### Calculated density, Young's modulus and longitudinal speed of sound for crystals that contain magnesium

The table below lists the density, Young's modulus and longitudinal speed of sound of 9 crystals that contain magnesium, calculated with r2SCAN in the unnamed plane-wave code.

<table>
<tr><th>crystal</th><th>density (g/cm³)</th><th>Young's modulus (GPa)</th><th>longitudinal speed of sound (km/s)</th></tr>
<tr><td>Mg2CdO3 (P2_1/m)</td><td>5.5</td><td>224</td><td>7.1</td></tr>
<tr><td>Mg2ZnO3 (P2_1/m)</td><td>4.8</td><td>269</td><td>8.2</td></tr>
<tr><td>CaMgGe (half-Heusler)</td><td>2.9</td><td>77</td><td>5.4</td></tr>
<tr><td>Mg2SnS3 (Immm)</td><td>3.6</td><td>98</td><td>5.8</td></tr>
<tr><td>Mg2Sb3AsO12 (Cmm2)</td><td>5.8</td><td>283</td><td>7.7</td></tr>
<tr><td>MgZr2As3Cl (P4/mmm)</td><td>5.0</td><td>123</td><td>5.5</td></tr>
<tr><td>MgCr2O4 (I4_1/amd)</td><td>4.4</td><td>200</td><td>8.1</td></tr>
<tr><td>Mg3Zn2Hg3Se8 (Cmm2)</td><td>5.6</td><td>49</td><td>3.7</td></tr>
<tr><td>MgZn2CdO4 (Amm2)</td><td>5.1</td><td>79</td><td>5.5</td></tr>
</table>

A higher Young's modulus tends to come with a higher longitudinal speed of sound in this table. It does not hold for Mg2CdO3 and MgCr2O4. Here the crystal with the higher Young's modulus, Mg2CdO3 (224 GPa against 200 GPa), is also the one whose longitudinal speed of sound is lower (7.1 km/s against 8.1 km/s).